# Results for crystals of space group Cc: band gaps

For 10 crystals of space group Cc, the table gives the band gaps. These are calculated values, obtained with SCAN in GPAW. The crystal structures were relaxed beforehand with r2SCAN. The mean atomic mass is included for reference and follows from the formula, not from any calculation.

| crystal | mean atomic mass (u) | band gap (eV) |
|---|---|---|
| TiSiN2O | 24.0 | 2.841 |
| SiGeN2O | 28.9 | 4.458 |
| ZrSiN2O | 32.7 | 3.808 |
| AlInS3 | 47.6 | 2.118 |
| AlCuSeS | 50.4 | 1.843 |
| GaInS3 | 56.1 | 1.742 |
| AlAgSeS | 61.5 | 2.038 |
| Si3Ge4Sn | 61.7 | 0.279 |
| AlAuSeS | 83.7 | 1.734 |
| SrCaInPd2 | 91.1 | 0.000 |

On the whole, a larger band gap goes with a lower mean atomic mass, but not in every case. Compare SiGeN2O and TiSiN2O. The band gap is larger for SiGeN2O (4.458 eV against 2.841 eV), but the mean atomic mass of SiGeN2O is higher (28.9 u against 24.0 u), contrary to the trend.